This page collects calculated density, volume per atom and lattice parameter c for 8 crystals of the CdI2 type. The calculations used PET-OMat-S in UPET. The column for mean atomic mass comes from the formula alone.

\begin{tabular}{lrrrr}
\hline
crystal & density (g/cm³) & mean atomic mass (u) & volume per atom (Å³) & c (Å) \\
\hline
CaSi2 & 2.5 & 32 & 21.420 & 4.9149 \\
Sc2C & 3.1 & 34 & 18.075 & 5.6570 \\
Ti2O & 5.0 & 37 & 12.309 & 4.7899 \\
SrSi2 & 3.4 & 48 & 23.585 & 5.1756 \\
BaSi2 & 4.2 & 64 & 25.739 & 5.3568 \\
Fe2Pd & 9.1 & 73 & 13.331 & 6.3941 \\
Co2Ru & 10.0 & 73 & 12.088 & 6.2330 \\
Nb2W & 11.7 & 123 & 17.453 & 2.8341 \\
\hline
\end{tabular}

Of all entries, Fe2Pd has the largest lattice parameter c, 6.3941 Å. Nb2W has the smallest one, 2.8341 Å. Knowing the lattice parameter c tells little about the volume per atom here. One element moves down its group in CaSi2 4.9149 Å, SrSi2 5.1756 Å, BaSi2 5.3568 Å. Each step raises the lattice parameter c.